For 15 films with (100) faces that contain gallium, the table gives the mean nearest-neighbour distance and surface energy that UPET yields at the PET-MAD-S 1.6 level.

```
crystal          crystal structure    film  mean nearest-neighbour distance (Å)  surface energy (J/m²)
GaRu2P(100)                   P2_1  14.3 Å                                2.320                    2.2
Al2GaSb2As(100)               Imm2   8.6 Å                                2.517                    0.6
Al4GaSb5(100)                 Imm2   6.5 Å                                2.650                    0.7
Al4GaAs2P3(100)               Imm2   4.0 Å                                2.316                    0.7
Zn2GaPN4(100)                  I-4  11.1 Å                                1.764                    2.9
GaAlAs2(100)                Pmn2_1  12.2 Å                                2.440                    0.8
Ga2InSb3(100)                I-4m2   8.8 Å                                2.681                    0.5
GaIn2As3(100)                I-4m2   6.2 Å                                2.551                    0.6
Zr2Ga(100)                  I4/mcm   6.6 Å                                2.764                    2.2
GaAg2BS4(100)                  I-4  11.0 Å                                2.122                    0.7
Ga2O3(100)                    C2/m  17.9 Å                                1.861                    0.7
ZrGa3(100)                  I4/mmm   8.0 Å                                2.695                    1.4
AlGa(100)                     Cmmm  14.2 Å                                2.812                    0.7
Ga3SbAs2(100)                I-4m2   6.2 Å                                2.484                    0.7
AlGa2As3(100)                I-4m2   8.1 Å                                2.437                    0.7
```

We find no clear link between the mean nearest-neighbour distance and the surface energy in this set. AlGa(100) shows the largest mean nearest-neighbour distance in the table (2.812 Å), while Zn2GaPN4(100) shows the smallest (1.764 Å). Despite a similar mean nearest-neighbour distance, 2.320 Å for GaRu2P(100) and 2.316 Å for Al4GaAs2P3(100), the two differ clearly in the surface energy: 2.2 J/m² against 0.7 J/m².